Films that contain arsenic compared by band gap, surface energy and density of states near the Fermi level

Below are the band gap, surface energy and density of states near the Fermi level of 15 films that contain arsenic. All values come from r2SCAN calculations run in VASP 6.6.1.

| crystal | crystal structure | film | band gap (eV) | surface energy (J/m²) | DOS within 0.2 eV of the Fermi level (states/eV per atom) |
|---|---|---|---|---|---|
| Cu2As(100) | P4/nmm | 5.6 Å | 0.000 | 0.930 | 0.571 |
| Hf4BiAsP2(11-20) | P-6m2 | 9.3 Å | 0.000 | 1.643 | 0.364 |
| Ni2BiAs(11-20) | P-6m2 | 5.7 Å | 0.000 | 0.912 | 0.694 |
| Pd2As(10-10) | P-62m | 17.3 Å | 0.000 | 0.875 | 0.445 |
| CuAsS(001) | Pnma | 10.7 Å | 0.000 | 1.050 | 0.425 |
| NbAsP(100) | C2/m | 15.8 Å | 0.000 | 2.208 | 0.171 |
| SnAs(110) | rock salt | 4.0 Å | 0.000 | 0.397 | 0.734 |
| V2AsC(11-20) | P6_3/mmc | 4.6 Å | 0.000 | 2.305 | 0.855 |
| ZnAsS(010) | Pnma | 5.5 Å | 0.000 | 0.513 | 0.348 |
| GaNiPdAs(010) | Pmn2_1 | 11.3 Å | 0.000 | 1.338 | 0.462 |
| AlAs(001) | rock salt | 7.9 Å | 0.000 | 0.553 | 0.497 |
| Zr2AsN(110) | P4/mmm | 10.1 Å | 0.000 | -0.260 | 0.433 |
| SrCu2As2(100) | I4/mmm | 6.2 Å | 0.000 | 0.913 | 0.367 |
| MoAs2(100) | C2/m | 11.8 Å | 0.000 | 1.192 | 0.527 |
| Y4ScAs5(001) | I4/m | 8.5 Å | 0.000 | 0.729 | 0.042 |

- For the surface energy, the range runs from -0.260 J/m² for Zr2AsN(110) up to 2.305 J/m² for V2AsC(11-20).
- The surface energy and the density of states near the Fermi level appear unrelated in this table, at least in any clear way.
- A good pair to compare is Ni2BiAs(11-20) and SrCu2As2(100). Their surface energies are close, at 0.912 J/m² and 0.913 J/m², while their densities of states near the Fermi level are well apart, at 0.694 states/eV per atom and 0.367 states/eV per atom.